Maximum shift of a host atom and defect formation energy in phosphorus interstitials

The maximum shift of a host atom and defect formation energy shown here were calculated for 9 phosphorus interstitials with VASP at the PBEsol level.

\begin{tabular}{lrrrr}
\hline
crystal & crystal structure & defect & max. shift of a host atom (Å) & defect formation energy (eV) \\
\hline
MoP & NiAs type & P interstitial, +1\% biaxial strain in the (0001) plane, cell of 37 atoms & 0.93 & 3.4 \\
GaAlP2 & P-4m2 & P interstitial, cell of 33 atoms & 1.12 & 3.1 \\
Ga4As3P & Amm2 & P interstitial, cell of 33 atoms & 0.89 & 3.0 \\
Al2GaAs2P & P3m1 & P interstitial, cell of 25 atoms & 1.10 & 2.9 \\
GaIn5As2P4 & Cm & P interstitial, cell of 25 atoms & 1.28 & 2.6 \\
AlInAsP & R3m & P interstitial, −1.5\% biaxial strain in the (0001) plane, cell of 29 atoms & 1.14 & 2.3 \\
In8Sb7P & Cm & P interstitial, cell of 33 atoms & 1.66 & 1.8 \\
Al2PN & P3m1 & P interstitial, −2\% biaxial strain in the (0001) plane, cell of 37 atoms & 1.68 & 1.7 \\
Cd2PI & P3m1 & P interstitial, cell of 37 atoms & 1.96 & 1.3 \\
\hline
\end{tabular}

The largest maximum shift of a host atom belongs to the P interstitial in Cd2PI with 1.96 Å, the smallest maximum shift of a host atom to the P interstitial in Ga4As3P with 0.89 Å. For most crystals, the higher the defect formation energy, the smaller the maximum shift of a host atom. The trend does not always hold. The P interstitial in MoP has a higher defect formation energy than the P interstitial in Ga4As3P (3.4 eV against 3.0 eV), yet its maximum shift of a host atom is larger: 0.93 Å compared with 0.89 Å. A mean maximum shift of a host atom of 1.10 Å holds for the 4 crystals that contain gallium. The rest average 1.47 Å. The energies refer to neutral defects and to atoms taken from or returned to the pure elements.